## Computed values for crystals that contain copper: density of states near the Fermi level and Fermi velocity

The table lists the density of states near the Fermi level and Fermi velocity of 10 crystals that contain copper, calculated with LDA in SIESTA.

```
crystal   structure  DOS within 0.2 eV of the Fermi level (states/eV per atom)  mean Fermi velocity (×10⁵ m/s)
InCuSn           Cm                                                       0.32                          11.352
Cu3Pt          Pmmm                                                       0.33                           7.037
GaCu2Ir     Heusler                                                       0.43                           6.997
SrCuO2       P4/mmm                                                       0.18                           6.543
InNi2Cu       F-43m                                                       0.56                           5.917
Cu3Ir          Cmmm                                                       0.53                           5.218
ScCu      CsCl type                                                       0.63                           5.068
CuO       rock salt                                                       0.68                           4.956
Cu2Ir        I4/mmm                                                       0.87                           3.874
CoNiCuIr       P3m1                                                       1.16                           2.561
```

Crystals with a higher Fermi velocity tend to have a lower density of states near the Fermi level, though not without exception. Compare Cu3Pt with SrCuO2: the Fermi velocity is higher for Cu3Pt (7.037 ×10⁵ m/s) than for SrCuO2 (6.543 ×10⁵ m/s), while the density of states near the Fermi level of Cu3Pt (0.33 states/eV per atom) is higher than that of SrCuO2 (0.18 states/eV per atom). This is an exception to the tendency. If we take only the 4 crystals that contain iridium, the mean density of states near the Fermi level is 0.75 states/eV per atom. The crystals outside this group give a mean of 0.45 states/eV per atom. The density of states near the Fermi level ranges from 0.18 states/eV per atom for SrCuO2 to 1.16 states/eV per atom for CoNiCuIr.